For 13 crystals that contain thorium, the minimum optical phonon frequency, density of states near the Fermi level, mean nearest-neighbour distance and maximum zone-centre phonon frequency without LO shift were calculated with PBEsol. The calculations were done in the unnamed code. The table shows the results.

<table>
<tr><th>crystal</th><th>min. optical phonon at Γ (cm⁻¹)</th><th>DOS within 0.2 eV of the Fermi level (states/eV per atom)</th><th>mean nearest-neighbour distance (Å)</th><th>max. phonon at Γ, no LO shift (cm⁻¹)</th></tr>
<tr><td>ThCo2H2 (P6/mmm)</td><td>130.3</td><td>0.7</td><td>1.931</td><td>1176.11</td></tr>
<tr><td>ThOs2Si2 (I4/mmm)</td><td>97.0</td><td>0.5</td><td>2.562</td><td>398.28</td></tr>
<tr><td>ThRu2Ge2 (I4/mmm)</td><td>89.5</td><td>0.5</td><td>2.598</td><td>290.34</td></tr>
<tr><td>Th2BiIO2 (P4mm)</td><td>74.0</td><td>0.1</td><td>2.689</td><td>385.42</td></tr>
<tr><td>ThAu2 (P6/mmm)</td><td>65.9</td><td>0.6</td><td>2.900</td><td>146.03</td></tr>
<tr><td>ThNi5 (P6/mmm)</td><td>65.1</td><td>1.1</td><td>2.484</td><td>321.20</td></tr>
<tr><td>Th3Si2 (P4/mbm)</td><td>64.4</td><td>0.8</td><td>2.836</td><td>345.38</td></tr>
<tr><td>Th2In (I4/mcm)</td><td>61.5</td><td>1.0</td><td>3.175</td><td>169.18</td></tr>
<tr><td>Th2Ga (I4/mcm)</td><td>54.4</td><td>0.9</td><td>3.057</td><td>164.53</td></tr>
<tr><td>Th3Pb2 (P4/mbm)</td><td>50.1</td><td>1.0</td><td>3.186</td><td>141.73</td></tr>
<tr><td>Th3Al2 (P4/mbm)</td><td>43.0</td><td>1.1</td><td>3.002</td><td>321.17</td></tr>
<tr><td>ThRu2Pb2 (I4/mmm)</td><td>-27.9</td><td>0.6</td><td>2.795</td><td>229.90</td></tr>
<tr><td>ThRu3Si2 (P6/mmm)</td><td>-52.4</td><td>0.6</td><td>2.545</td><td>439.46</td></tr>
</table>

The largest mean nearest-neighbour distance in the table belongs to Th3Pb2 (3.186 Å). The smallest mean nearest-neighbour distance belongs to ThCo2H2 (1.931 Å). Crystals with a higher maximum zone-centre phonon frequency without LO shift tend to have a smaller mean nearest-neighbour distance. This is a general trend and not a strict rule. Comparing Th3Si2 and ThRu2Ge2 shows an exception. The maximum zone-centre phonon frequency without LO shift is higher for Th3Si2 (345.38 cm⁻¹) than for ThRu2Ge2 (290.34 cm⁻¹). The mean nearest-neighbour distance, however, is larger for Th3Si2 (2.836 Å) than for ThRu2Ge2 (2.598 Å). Another case is ThOs2Si2 compared with ThNi5. Here ThOs2Si2 has 398.28 cm⁻¹ for the maximum zone-centre phonon frequency without LO shift and ThNi5 has 321.20 cm⁻¹. For the mean nearest-neighbour distance, the value of ThOs2Si2 is 2.562 Å and that of ThNi5 is 2.484 Å. This means that ThOs2Si2 has the higher maximum zone-centre phonon frequency without LO shift but a larger mean nearest-neighbour distance. In maximum zone-centre phonon frequency without LO shift, ThNi5 and Th3Al2 are very close, at 321.20 cm⁻¹ and 321.17 cm⁻¹. In mean nearest-neighbour distance, they are far apart, at 2.484 Å and 3.002 Å.

A negative entry in this table should be read as an imaginary frequency. If a structure has an imaginary frequency, it is not stable in this form.